Using HSE06 as implemented in VASP 6.6.1, we computed the band gaps of 19 crystals of two elements, and the table shows them side by side. These calculations start from structures that had already been relaxed with rev-vdW-DF2. Unlike the other columns, the mean atomic mass comes straight from the formula rather than from the calculations.

| crystal | structure | mean atomic mass (u) | band gap (eV) |
|---|---|---|---|
| BP | Fmm2 | 20.89 | 0.4 |
| ReTe2 | Pa-3 | 147.14 | 0.0 |
| CdS | NiAs type | 72.23 | 1.6 |
| SnO | Cmc2_1 | 67.35 | 2.1 |
| GeH4 | Pmma | 15.33 | 0.0 |
| WSe3 | P-42_1m | 105.19 | 0.0 |
| ZrSe2 | CdI2 type | 83.06 | 0.8 |
| CdTe | rock salt | 120.00 | 0.0 |
| CoCl2 | C2/m | 43.28 | 3.9 |
| CrS2 | Pa-3 | 38.71 | 0.0 |
| TiSe2 | CdI2 type | 68.60 | 0.0 |
| CrS2 | I-42d | 38.71 | 0.0 |
| SiSe2 | Ibam | 62.01 | 2.4 |
| HgO | P3_221 | 108.29 | 2.1 |
| BAs | P3m1 | 42.87 | 0.9 |
| PbBr2 | CdI2 type | 122.34 | 3.3 |
| BP | P-6m2 | 20.89 | 1.1 |
| CdCl2 | R-3m | 61.10 | 4.8 |
| GeO | Cmc2_1 | 44.31 | 2.8 |

In this table, band gap and mean atomic mass show no clear relation.